# Density of states near the Fermi level and outward shift of the neighbours of silicon vacancies from calculation

For 11 silicon vacancies, the density of states near the Fermi level and outward shift of the neighbours listed here were calculated with PBE, using CP2K 2026.2.

```
crystal      crystal structure                                                            defect  DOS within 0.4 eV of the Fermi level (states/eV per atom)  mean outward shift of neighbours (Å)
Ta2Si             antifluorite                                      Si vacancy, cell of 23 atoms                                                       0.71                                 -0.18
CoNiSi2As2                 R3m        Si vacancy (next to 6 As, 3 Co and 1 Ni), cell of 23 atoms                                                       0.49                                  0.00
TiTa2Si4Ge2                 C2  Si vacancy (next to 2 Ge, 7 Si, 2 Ta and 3 Ti), cell of 26 atoms                                                       0.38                                 -0.03
CoNiSi4                   R-3m                        Si vacancy (4-fold site), cell of 23 atoms                                                       0.33                                  0.02
Co2NiSi6                 P-3m1        Si vacancy (next to 3 Co, 1 Ni and 6 Si), cell of 35 atoms                                                       0.31                                 -0.01
NiSi2                 fluorite                                      Si vacancy, cell of 23 atoms                                                       0.30                                  0.04
Si2Ge3Sn                  P3m1                        Si vacancy (site 2 of 2), cell of 23 atoms                                                       0.24                                 -0.17
SiGe2Pb                   P3m1                                      Si vacancy, cell of 35 atoms                                                       0.22                                 -0.37
Si2Ge3C                     Cm                        Si vacancy (next to 1 C), cell of 35 atoms                                                       0.20                                  0.34
Si4GeSn3                   R3m                        Si vacancy (site 3 of 4), cell of 31 atoms                                                       0.16                                 -0.16
Si3Ge4C                   P3m1                        Si vacancy (site 1 of 3), cell of 31 atoms                                                       0.14                                 -0.09
```

Of the crystals listed, the Si vacancy in Ta2Si has the highest density of states near the Fermi level, 0.71 states/eV per atom, and the Si vacancy in Si3Ge4C the lowest, 0.14 states/eV per atom. Judging from this table, the density of states near the Fermi level says little about the outward shift of the neighbours. Among the 6 crystals that contain germanium, the mean density of states near the Fermi level is 0.22 states/eV per atom, compared with 0.43 states/eV per atom for the remaining ones.